Computed values of band gap and effective hole mass for crystals that contain gallium

For 6 crystals that contain gallium, the band gap and effective hole mass were calculated with SCAN, using VASP, and the results are collected in the following table. The crystal structures had been relaxed with HSE06 before these calculations were made. Unlike the other columns, the mean atomic mass is obtained from the formula alone and was not calculated.

| crystal | structure | band gap (eV) | hole mass (mₑ) | mean atomic mass (u) |
|---|---|---|---|---|
| ScAlGa2O6 | C2/m | 2.41 | 1.2 | 31 |
| Sc5GaN6 | C2/m | 0.84 | 0.4 | 32 |
| GaCuS2 | R-3m | 0.88 | 0.6 | 49 |
| AlGaAg2S4 | P222_1 | 1.91 | 0.7 | 55 |
| AlGaAg2S4 | I-4 | 1.95 | 0.8 | 55 |
| Al3Ga3Sb2As3P | Cm | 1.04 | 0.2 | 66 |

The band gap and the effective hole mass are seen to rise together in most cases, so that crystals with a larger band gap tend to show a larger effective hole mass. The trend does not hold for Al3Ga3Sb2As3P and Sc5GaN6: although Al3Ga3Sb2As3P has the larger band gap of the two (1.04 eV against 0.84 eV), its effective hole mass of 0.2 mₑ is smaller than the 0.4 mₑ of Sc5GaN6. Of the crystals listed, ScAlGa2O6 has the largest effective hole mass (1.2 mₑ), while Al3Ga3Sb2As3P has the smallest effective hole mass (0.2 mₑ).